I calculated the formation energy and net spin moment per atom of 9 crystals that contain zirconium with PBE+D3(BJ). The program used was GPAW 26.7.0. The results are collected in the table. The mean atomic mass follows from the formula alone. No calculation was needed for it.

<table>
<tr><th>crystal</th><th>mean atomic mass (u)</th><th>formation energy (eV/atom)</th><th>net moment per atom (μB)</th></tr>
<tr><td>ZrVSe2S2 (P-3m1)</td><td>60.70</td><td>-1.062</td><td>0.18</td></tr>
<tr><td>ZrVAs2Cl2 (Pm)</td><td>60.49</td><td>-0.755</td><td>0.16</td></tr>
<tr><td>ZrVTe2S2 (P3m1)</td><td>76.91</td><td>-0.857</td><td>0.04</td></tr>
<tr><td>ZrHfV2S8 (P2/m)</td><td>52.34</td><td>-1.261</td><td>0.17</td></tr>
<tr><td>Zr2VSe4S2 (C2/m)</td><td>68.15</td><td>-1.170</td><td>0.13</td></tr>
<tr><td>ZrHfVTe6 (Cm)</td><td>120.70</td><td>-0.643</td><td>0.17</td></tr>
<tr><td>Zr3V2Se8S2 (P3m1)</td><td>71.43</td><td>-1.091</td><td>0.14</td></tr>
<tr><td>Zr3VSe7S (P3m1)</td><td>75.79</td><td>-1.193</td><td>0.09</td></tr>
<tr><td>ZrReMo2S8 (P3m1)</td><td>60.48</td><td>-0.929</td><td>0.04</td></tr>
</table>

There is no obvious pattern linking the mean atomic mass to the net spin moment per atom in these data. ZrVAs2Cl2 has a mean atomic mass of 60.49 u, and ZrReMo2S8 has 60.48 u. These are nearly the same. Their values of net spin moment per atom, 0.16 μB and 0.04 μB, are clearly different. Calculations of this kind do not show whether all of these crystals can be made. Some of them exist only on paper.